### Computed values for crystals of space group Imma: maximum zone-centre phonon frequency without LO shift and band gap

For 6 crystals of space group Imma we have calculated the maximum zone-centre phonon frequency without LO shift and band gap with PBE, using VASP, and the results are collected in the following table. The mean atomic mass needs no calculation of this kind, since the formula determines it.

| crystal | max. phonon at Γ, no LO shift (cm⁻¹) | mean atomic mass (u) | band gap (eV) |
|---|---|---|---|
| PtSnSe4 | 220.5 | 104.9 | 0.35 |
| TiSnO3 | 743.8 | 42.9 | 0.72 |
| LaAlO3 | 727.3 | 42.8 | 3.82 |
| SrTiO3 | 790.0 | 36.7 | 1.88 |
| MgF2 | 625.3 | 20.8 | 6.40 |
| MgAl2O4 | 736.7 | 20.3 | 4.54 |

Crystals with a larger band gap tend to have a lower mean atomic mass, though the rule is not without exceptions. LaAlO3 is an exception: its band gap is larger than that of SrTiO3 (3.82 eV against 1.88 eV), yet its mean atomic mass is higher, 42.8 u against 36.7 u. Of all the crystals in the table, MgF2 has the largest band gap, 6.40 eV, and PtSnSe4 the smallest, 0.35 eV.